The table below lists the band gap and lattice parameter b of 7 crystals of space group P2/m that contain germanium, all calculated with optB88-vdW in CP2K.

```
crystal,band gap (eV),b (Å)
Ge4Te2SeS,0.423,4.14
Si3GeO8,3.463,2.76
Ti3GeO8,1.536,2.96
Hf3GeO8,2.412,3.17
GeSn3O8,0.416,3.21
Si3Ge,0.434,3.90
GeSeS,0.000,3.57
```

As a rule of thumb for this set, the larger the band gap, the smaller the lattice parameter b, with some exceptions. An example that goes the other way: the band gap of Ge4Te2SeS (0.423 eV) is larger than that of GeSeS (0.000 eV), and still Ge4Te2SeS has a larger lattice parameter b, 4.14 Å compared with 3.57 Å. Si3Ge and GeSn3O8 form another exception. The band gap of Si3Ge is 0.434 eV and that of GeSn3O8 is 0.416 eV, so Si3Ge has the larger band gap of the two. Its lattice parameter b, however, is larger: 3.90 Å for Si3Ge against 3.21 Å for GeSn3O8.